## Computed maximum gap near the Fermi level and maximum atomic spin moment, point defects in crystals that contain iodine

Below are 11 point defects in crystals that contain iodine with their maximum gap near the Fermi level and maximum atomic spin moment, all calculated with HSE06@PBE using GPAW. A separate method, PBE, was used to relax the structures first.

```
crystal     crystal structure                                     defect  max. gap near the Fermi level (eV)  max. spin moment of an atom (μB)
BaLi4Se2I2             P4/mmm                 Bi-doped, cell of 36 atoms                               1.101                             0.241
InTeI                       –                            12.5% Sb, sheet                               1.533                             0.182
Li2HgI4                 P-42m               Hg vacancy, cell of 27 atoms                               1.699                             0.244
LiPbIO                   C2/m           I interstitial, cell of 25 atoms                               1.974                             0.189
CsTlICl                  P4mm                                     25% Se                               1.976                             0.201
CsI3                     Pnma                                     25% Ba                               2.069                             0.261
BaI2                     Pnma                                   6.25% Se                               2.183                             0.296
Ba2I2O                   Ibam                                     25% Te                               2.297                             0.302
KIO4                   I4_1/a                 Se-doped, cell of 24 atoms                               2.637                             0.145
BaIF                   P4/nmm                  S-doped, cell of 24 atoms                               3.124                             0.439
SrI2                     Pnma  I vacancy (3-fold site), cell of 23 atoms                               3.267                             0.031
```

The largest maximum gap near the Fermi level belongs to the I vacancy in SrI2, at 3.267 eV, and the smallest maximum gap near the Fermi level to Bi-doped BaLi4Se2I2, at 1.101 eV. Here the maximum gap near the Fermi level does not follow the maximum atomic spin moment in any clear pattern.